### Computed volume per atom and density of crystals that contain lead

The volume per atom and density shown here for 8 crystals that contain lead were obtained by calculation, with SevenNet-0+D3(BJ) as the method and SevenNet 0.13.0 as the program. The mean atomic mass comes straight from the formula and is not an outcome of the calculations.

| crystal | structure | volume per atom (Å³) | mean atomic mass (u) | density (g/cm³) |
|---|---|---|---|---|
| SiPbO4 | Cmmm | 10.84 | 49.88 | 7.6 |
| Zr2SnPbO8 | Cmm2 | 13.25 | 53.03 | 6.6 |
| PbTiO3 | Amm2 | 12.58 | 60.61 | 8.0 |
| NbAlPb2O6 | I4mm | 12.30 | 63.03 | 8.5 |
| Ti2SnPb3O9 | Cmmm | 12.82 | 65.34 | 8.5 |
| ZrGePb2O6 | I4mm | 12.90 | 67.42 | 8.7 |
| HfTiPb2O6 | Pmm2 | 13.57 | 73.68 | 9.0 |
| SrHf2PbO6 | P4/mmm | 14.04 | 74.78 | 8.8 |

No crystal in the table exceeds SrHf2PbO6 in volume per atom, which reaches 14.04 Å³ there, and none falls below SiPbO4, at 10.84 Å³. The mean atomic mass and the volume per atom tend to move together. A higher mean atomic mass usually comes with a larger volume per atom, but not in every case. NbAlPb2O6 does not fit this tendency: its mean atomic mass is higher than that of Zr2SnPbO8 (63.03 u against 53.03 u), yet its volume per atom is smaller (12.30 Å³ against 13.25 Å³).